In this table you will find 10 films that contain palladium. I computed their surface energy and work function with PBE, running GPAW.

```
crystal          crystal structure    film  surface energy (J/m²)  work function (eV)
PdSn4(110)                    Ccce   8.6 Å                    0.5                4.19
FePd(11-20)                   R-3m   6.8 Å                    1.7                4.40
NiPdGe2(010)                P2_1/m   7.1 Å                    1.2                4.48
VNiPd(110)                    Imm2   4.3 Å                    1.8                4.69
Zn2AuPd(110)               Heusler   8.8 Å                    0.9                4.75
PdPtSi2(010)                Pmc2_1  18.3 Å                    1.9                4.75
PdSe2(100)                    Pa-3   9.3 Å                    0.2                4.85
Co3NiPd2O6(100)               C2/m   7.1 Å                    1.0                4.93
CoPd3(111)              Cu3Au type   8.9 Å                    1.4                4.98
PdIr(110)                   P4/mmm   3.9 Å                    2.0                5.28
```

If we sort the table by work function, PdSn4(110) comes at one end with 4.19 eV and PdIr(110) at the other with 5.28 eV. If there is a connection between work function and surface energy in these crystals, the table does not show it clearly.